## A table of crystals that contain platinum with their Poisson's ratio, shear modulus and mean nearest-neighbour distance

Each row is one of 7 crystals that contain platinum. The Poisson's ratio, shear modulus and mean nearest-neighbour distance come from calculations with MACE-MPA-0. The program was MACE.

```
crystal,Poisson's ratio,shear modulus (GPa),mean nearest-neighbour distance (Å)
LiMgPt4 (P-6),0.35,51,2.753
NiAgPt2 (P4/mmm),0.34,61,2.751
NiPt2Ge2 (Amm2),0.36,49,2.500
PtIrGe2 (Pmn2_1),0.33,62,2.503
TaPt7Si8 (Pm),0.34,66,2.448
CoPtB (Ima2),0.41,52,2.160
FeCoPt (I4mm),0.32,83,2.558
```

Here shear modulus and Poisson's ratio mostly move in opposite directions. A higher shear modulus usually comes with a lower Poisson's ratio. TaPt7Si8 and PtIrGe2 break the pattern. With 66 GPa against 62 GPa, TaPt7Si8 has the higher shear modulus. Its Poisson's ratio of 0.34 is higher than the 0.33 of PtIrGe2.